## Results for films with (11-20) faces: ionisation energy, electron affinity and band gap

Below: ionisation energy, electron affinity and band gap for 6 films with (11-20) faces, as calculated with WC in SIESTA 5.4.2. The crystal structures had been relaxed with PBE before these calculations.

| crystal | crystal structure | film | ionisation energy (eV) | electron affinity (eV) | band gap (eV) |
|---|---|---|---|---|---|
| HgSnCO(11-20) | R3m | 7.2 Å | 5.04 | 4.324 | 0.7 |
| Na2TaNbO6(11-20) | R-3 | 5.5 Å | 5.73 | 2.378 | 3.4 |
| Mg3ZnO4(11-20) | P3m1 | 8.2 Å | 5.33 | 2.974 | 2.4 |
| CsK3Cl4(11-20) | R-3m | 9.2 Å | 5.45 | 0.758 | 4.7 |
| In2SbP(11-20) | P3m1 | 4.4 Å | 5.17 | 3.498 | 1.7 |
| SiC(11-20) | wurtzite | 7.7 Å, H-capped | 5.16 | 2.185 | 3.0 |

The largest band gap in the table was found for CsK3Cl4(11-20), at 4.7 eV. The smallest band gap was that of HgSnCO(11-20), at 0.7 eV. In most cases, a crystal with a larger electron affinity showed a smaller band gap. One case ran the other way: Na2TaNbO6(11-20), with the larger electron affinity (2.378 eV against 2.185 eV for SiC(11-20)), had a band gap of 3.4 eV, larger than the 3.0 eV of SiC(11-20).